Listed below are the density of states near the Fermi level and change in volume per atom of 10 point defects in crystals that contain carbon. All values were calculated at the r2SCAN level, with VASP used throughout.

| crystal | crystal structure | defect | DOS within 0.4 eV of the Fermi level (states/eV per atom) | change in volume (%) |
|---|---|---|---|---|
| W2MoC3 | P-6m2 | 16.7% P | 0.205 | 5.93 |
| Ti5NbC3N3 | Cm | 11.1% Se | 0.337 | 4.47 |
| Ti3Nb3Al2C4 | P3m1 | 16.7% Sc | 0.302 | 1.84 |
| Nb4V2C3 | C2/m | 25% W | 0.450 | 0.71 |
| Hf8C5 | R-3m | 12.5% Zr | 0.387 | 0.70 |
| TiMoC2 | R-3m | B-doped, cell of 28 atoms | 0.335 | 0.59 |
| Ti6CN5 | C2/m | 20% O | 0.397 | 0.56 |
| Zr2Ti2C3N | R3m | 12.5% Nb | 0.226 | 0.52 |
| Hf3CN2 | P-3m1 | O-doped, cell of 24 atoms | 0.255 | 0.10 |
| HfNbWC3 | P3m1 | 3.7% N | 0.328 | 0.07 |

- The largest change in volume per atom in the table is found for W2MoC3 with 16.7% P (5.93 %), and the smallest for HfNbWC3 with 3.7% N (0.07 %).
- No systematic dependence of the density of states near the Fermi level on the change in volume per atom can be discerned from these data.
- The 3 crystals that contain hafnium have a mean change in volume per atom of 0.29 %, while the mean for the others is 2.09 %.